Crystals of two elements: calculated shear modulus, mean nearest-neighbour distance and bulk modulus

I ran optB88-vdW calculations in SIESTA for 13 crystals of two elements, and the table gives the shear modulus, mean nearest-neighbour distance and bulk modulus that came out of them.

| crystal | structure | shear modulus (GPa) | mean nearest-neighbour distance (Å) | bulk modulus (GPa) |
|---|---|---|---|---|
| SiSe2 | Ibam | 7.35 | 2.34 | 16.30 |
| SnS2 | P6_3mc | 22.34 | 2.64 | 37.40 |
| CdF2 | fluorite | 25.58 | 2.36 | 97.76 |
| TiS3 | P2_1/m | 25.70 | 2.29 | 46.14 |
| SrF2 | fluorite | 34.06 | 2.53 | 72.81 |
| MnPt3 | Cu3Au type | 80.94 | 2.78 | 214.90 |
| IrO2 | rutile | 84.83 | 1.97 | 276.29 |
| TiPd3 | Cu3Au type | 86.72 | 2.77 | 186.24 |
| WP | WC type | 133.77 | 2.48 | 230.34 |
| IrO2 | Pa-3 | 142.17 | 2.01 | 303.17 |
| CoIr | P4/mmm | 154.88 | 2.60 | 277.08 |
| TiN | rock salt | 191.06 | 2.13 | 287.89 |
| SiO2 | P4_2/mnm | 192.15 | 1.78 | 271.18 |

On the whole, the shear modulus is higher where the bulk modulus is higher, though not in every case. IrO2 (Pa-3) and SiO2 go against this: with 303.17 GPa against 271.18 GPa, IrO2 (Pa-3) has the higher bulk modulus, while its shear modulus (142.17 GPa) is lower than that of SiO2 (192.15 GPa). I find almost the same bulk modulus for IrO2 (rutile) and SiO2, 276.29 GPa against 271.18 GPa, while the shear modulus differs clearly: 84.83 GPa against 192.15 GPa.